# Films that contain nickel: mean nearest-neighbour distance and surface energy

Below are 10 films that contain nickel. For each one the table gives the mean nearest-neighbour distance and surface energy, as calculated with PET-OMat-S in UPET 0.3.1.

```
crystal        crystal structure    film  mean nearest-neighbour distance (Å)  surface energy (J/m²)
InNi2Sb(100)              Pmn2_1   5.7 Å                               2.5259                  1.046
NiPtSiGe(010)             Pmc2_1   5.9 Å                               2.3473                  1.514
NiPd(110)                 P4/mmm   5.7 Å                               2.5763                  1.780
NiPtSi2(010)              Pmc2_1  17.3 Å                               2.3338                  1.835
CoNiPd(11-20)               P3m1   5.2 Å                               2.4227                  1.873
Al2NiRu(110)              P4/mmm   6.3 Å                               2.5121                  1.883
CeNi2B2C(100)             I4/mmm   5.4 Å                               1.8410                  1.901
Fe2CoNi3(100)                 C2   4.1 Å                               2.4103                  2.033
CoNiW2(110)                 Pmmm   6.5 Å                               2.5729                  2.529
CrNi3(100)                I4/mmm   6.9 Å                               2.4381                  2.608
```

Of all entries, CrNi3(100) has the highest surface energy at 2.608 J/m², and InNi2Sb(100) has the lowest surface energy at 1.046 J/m². There is no obvious link between surface energy and mean nearest-neighbour distance among these crystals. Despite nearly matching surface energy (1.883 J/m² for Al2NiRu(110), 1.901 J/m² for CeNi2B2C(100)), the two differ clearly in mean nearest-neighbour distance, with 2.5121 Å and 1.8410 Å.